### Ionisation energy, electron affinity and band gap of films with (010) faces that contain tellurium

The table holds the ionisation energy, electron affinity and band gap of 9 films with (010) faces that contain tellurium. All values are my own calculations with PBEsol, run in VASP 6.6.1. The crystal structures were relaxed beforehand with PBE, not with the method used here.

<table>
<tr><th>crystal</th><th>crystal structure</th><th>film</th><th>ionisation energy (eV)</th><th>electron affinity (eV)</th><th>band gap (eV)</th></tr>
<tr><td>TeO2(010)</td><td>P2_12_12_1</td><td>7.7 Å</td><td>5.934</td><td>2.964</td><td>3.0</td></tr>
<tr><td>In2Te2S(010)</td><td>Cm</td><td>8.5 Å</td><td>5.492</td><td>4.214</td><td>1.3</td></tr>
<tr><td>ZnCdHgTe3(010)</td><td>Cm</td><td>6.9 Å</td><td>5.207</td><td>4.013</td><td>1.2</td></tr>
<tr><td>GeSnTeS(010)</td><td>Cm</td><td>4.2 Å</td><td>4.899</td><td>3.861</td><td>1.0</td></tr>
<tr><td>TlAgTe(010)</td><td>Pnma</td><td>7.4 Å</td><td>4.712</td><td>3.798</td><td>0.9</td></tr>
<tr><td>Ge2TeS(010)</td><td>Cm</td><td>8.1 Å</td><td>4.977</td><td>4.073</td><td>0.9</td></tr>
<tr><td>Ge3TeSeS(010)</td><td>Cm</td><td>8.0 Å</td><td>4.985</td><td>4.258</td><td>0.7</td></tr>
<tr><td>Ge2BiSbTe5(010)</td><td>Cm</td><td>12.3 Å</td><td>4.751</td><td>4.078</td><td>0.7</td></tr>
<tr><td>Sn3Te2(010)</td><td>P2_1/m</td><td>6.0 Å</td><td>4.336</td><td>4.157</td><td>0.2</td></tr>
</table>

There is a tendency for the ionisation energy to be higher in crystals whose band gap is larger, but it does not hold for every pair. An exception I find is GeSnTeS(010), whose band gap (1.0 eV) is larger than that of Ge3TeSeS(010) (0.7 eV) while its ionisation energy (4.899 eV) is lower than that of Ge3TeSeS(010) (4.985 eV). TeO2(010) has the largest band gap in the table, 3.0 eV, and Sn3Te2(010) the smallest, 0.2 eV.